Calculated elastic constant C33, Poisson's ratio and minimum direct gap for 6 crystals of space group P4/mmm are given in the table. The calculations used LDA as implemented in GPAW.

```
crystal    C33 (GPa)  Poisson's ratio  minimum direct gap (eV)
CsMg4As2P         47            0.218                      1.1
Mg3ZnSe4         138            0.234                      0.7
RbMg4As2P         47            0.253                      1.1
CaTaNO2          478            0.263                      0.3
TaPbNO2          423            0.279                      0.4
Ca2ZrPbO6        320            0.306                      2.7
```

- The 3 crystals that contain oxygen have a mean elastic constant C33 of 407 GPa, against 77 GPa for the others.
- The Poisson's ratio and the elastic constant C33 broadly rise together. Crystals with a higher Poisson's ratio mostly also have a higher elastic constant C33.
- An exception is Ca2ZrPbO6: its Poisson's ratio (0.306) is higher than that of CaTaNO2 (0.263), yet its elastic constant C33 (320 GPa) is lower than that of CaTaNO2 (478 GPa).